Calculated here with LDA in VASP 6.6.1: lattice parameter a and density of states near the Fermi level of 7 crystals of space group P6/mmm that contain copper, one row per crystal. Mean atomic mass comes from the chemical formula, not from the calculations.

| crystal | a (Å) | mean atomic mass (u) | DOS within 0.2 eV of the Fermi level (states/eV per atom) |
|---|---|---|---|
| SrCu5 | 5.123 | 67.6 | 0.5 |
| LaCu5 | 5.039 | 76.1 | 0.7 |
| LaCu2 | 4.228 | 88.7 | 0.6 |
| TaCu2 | 4.178 | 102.7 | 0.3 |
| TiCu2 | 4.159 | 58.3 | 0.7 |
| Cu2Mo | 4.155 | 74.3 | 0.8 |
| Cu2W | 4.140 | 103.6 | 0.8 |

On the whole, density of states near the Fermi level and lattice parameter a move in opposite directions. Where the density of states near the Fermi level is higher, the lattice parameter a is mostly smaller. Not every pair follows the tendency. The density of states near the Fermi level of LaCu5 is higher than that of TaCu2 (0.7 states/eV per atom versus 0.3 states/eV per atom), while its lattice parameter a of 5.039 Å is larger than the 4.178 Å of TaCu2. Looking down the lattice parameter a column, the values run from 4.140 Å for Cu2W to 5.123 Å for SrCu5.